## Crystals of space group P3m1: calculated band gaps

I ran PBE0 calculations in the unnamed code for 7 crystals of space group P3m1, and the table below gives the band gaps that came out of them. I should add that the structures used here had already been relaxed with PBE. The mean atomic mass in the table is not a result of the calculations but follows directly from the formula.

<table>
<tr><th>crystal</th><th>band gap (eV)</th><th>mean atomic mass (u)</th></tr>
<tr><td>YAlInN3</td><td>3.420</td><td>45.5</td></tr>
<tr><td>YAlGaN3</td><td>2.839</td><td>37.9</td></tr>
<tr><td>Al3As2P</td><td>2.751</td><td>43.6</td></tr>
<tr><td>Ga3As2P</td><td>2.083</td><td>65.0</td></tr>
<tr><td>YScAlN3</td><td>2.067</td><td>33.8</td></tr>
<tr><td>Si4PbC5</td><td>1.549</td><td>38.0</td></tr>
<tr><td>In3As2P</td><td>1.045</td><td>87.5</td></tr>
</table>

The mean atomic mass and the band gap do not seem to be connected in any obvious way here. The 4 crystals that contain aluminium have a mean band gap of 2.769 eV, while the others average 1.559 eV.